### Crystals of space group Pmmn, calculated formation energy and density

Below are 10 crystals of space group Pmmn with their formation energy and density. All values were calculated with PET-MAD-S 1.6 using UPET 0.3.1.

```
crystal,formation energy (eV/atom),density (g/cm³)
LiAgCl2,-1.353,4.0
K3AuGe4,-0.314,4.1
ScAlN2,-1.782,4.2
Ti2SiC,-0.692,4.3
YScN2,-2.056,5.2
Li2Al3Ag3,-0.131,5.4
TiNb,0.095,6.6
OsB2,-0.256,12.7
Au3Pb,-0.007,15.4
AgAu3,-0.010,16.3
```

The highest density in the table belongs to AgAu3 (16.3 g/cm³), the lowest to LiAgCl2 (4.0 g/cm³). Where the density is higher, the formation energy is mostly higher too. YScN2 and K3AuGe4 do not fit. The density is higher for YScN2 (5.2 g/cm³ against 4.1 g/cm³), while the formation energy of YScN2 is lower (-2.056 eV/atom against -0.314 eV/atom). AgAu3 and TiNb also break the trend. AgAu3 has the higher density, 16.3 g/cm³ against 6.6 g/cm³, yet its formation energy is lower than that of TiNb, -0.010 eV/atom against 0.095 eV/atom.